### Calculated elastic constant C44 and maximum zone-centre phonon frequency without LO shift of crystals that contain cobalt

The table lists 13 crystals that contain cobalt with their elastic constant C44 and maximum zone-centre phonon frequency without LO shift. All values were calculated with PET-OMat-S in UPET.

```
crystal,structure,C44 (GPa),"max. phonon at Γ, no LO shift (cm⁻¹)"
NbCo3,Cu3Au type,148.4,245
Mn2Co3Pt2,I4/mmm,142.2,308
FeCo2Ni,I4/mmm,126.0,263
Al3CoNiIr,P4mm,121.7,403
TaNbCo4,R-3m,107.3,357
MnCoNi3Pd3,P4mm,101.9,249
NbAl2Co,P4/mmm,101.3,380
TiNbCo4,R-3m,94.8,359
MnCo8Ni,P3m1,83.8,275
Co2RuSi6,P-3m1,66.0,356
CoNi2IrSi8,P4mm,57.5,391
AlCoAg,P3m1,37.2,303
CaFeCoBi2,I-4m2,20.3,205
```

Of all crystals here, NbCo3 has the highest elastic constant C44. Its value is 148.4 GPa. The lowest elastic constant C44 belongs to CaFeCoBi2, with 20.3 GPa. Knowing the maximum zone-centre phonon frequency without LO shift of a crystal here does not tell us much about its elastic constant C44. Mn2Co3Pt2 and AlCoAg have nearly the same maximum zone-centre phonon frequency without LO shift: 308 cm⁻¹ and 303 cm⁻¹. Their elastic constant C44 differs clearly, 142.2 GPa against 37.2 GPa.